## Crystals that contain gallium compared by band gaps

Below are band gaps of 9 crystals that contain gallium. None of the values is measured. They were computed in VASP with evGW@r2SCAN. All crystal structures come from an earlier relaxation with HSE06. The formula determines the mean atomic mass. No calculation was involved.

| crystal | mean atomic mass (u) | band gap (eV) |
|---|---|---|
| ScGaO3 (Pmn2_1) | 32.54 | 5.954 |
| ScAlGa2O6 (C2/m) | 30.74 | 4.488 |
| Sc3AlGa4As8 (Pm) | 65.01 | 1.634 |
| Sc2AlGa4InAs8 (Pm) | 69.37 | 1.355 |
| GaInAsP (Pmm2) | 72.61 | 1.233 |
| Ga4SbAs3 (P6_3mc) | 78.18 | 1.054 |
| ScAlGa4In2As8 (Pm) | 73.74 | 1.044 |
| GaSb (zinc blende) | 95.74 | 0.940 |
| Ga4SbAs3 (Pm) | 78.18 | 0.662 |

The trend is negative. A larger band gap usually comes with a lower mean atomic mass. Not every pair fits. For ScGaO3, the band gap is 5.954 eV, larger than the 4.488 eV of ScAlGa2O6. Its mean atomic mass of 32.54 u is higher than the 30.74 u of ScAlGa2O6. For band gap, ScGaO3 leads with 5.954 eV. Ga4SbAs3 (Pm) comes last with 0.662 eV.